**Films that contain arsenic: electron affinity and band gap**

This screening covers 8 films that contain arsenic. For each crystal, the electron affinity and band gap were computed at the HSE03 level using VASP 6.6.1. The crystal structures were relaxed beforehand with r2SCAN.

| crystal | crystal structure | film | electron affinity (eV) | band gap (eV) |
|---|---|---|---|---|
| Al2Ga3As5(100) | I-4m2 | 6.0 Å | 4.747 | 0.7 |
| BAs(110) | zinc blende | 8.5 Å | 4.527 | 1.0 |
| InAs(001) | Pa-3 | 11.3 Å | 4.287 | 0.7 |
| Ga2InAs3(010) | Imm2 | 18.7 Å | 4.023 | 1.1 |
| Ga3Sb2As(100) | I-4m2 | 4.2 Å | 3.834 | 1.3 |
| Al2In3As5(11-20) | R3m | 8.4 Å | 3.755 | 1.6 |
| Ga3AsN2(010) | Cmc2_1 | 8.9 Å | 3.678 | 1.9 |
| GaIn2SbAs2(100) | Imm2 | 4.3 Å | 3.418 | 1.9 |

Crystals with a larger electron affinity tend to have a smaller band gap. The trend is not strict. BAs(110) and InAs(001) run against this trend. BAs(110) has the larger electron affinity (4.527 eV against 4.287 eV). Yet its band gap is larger, at 1.0 eV against 0.7 eV.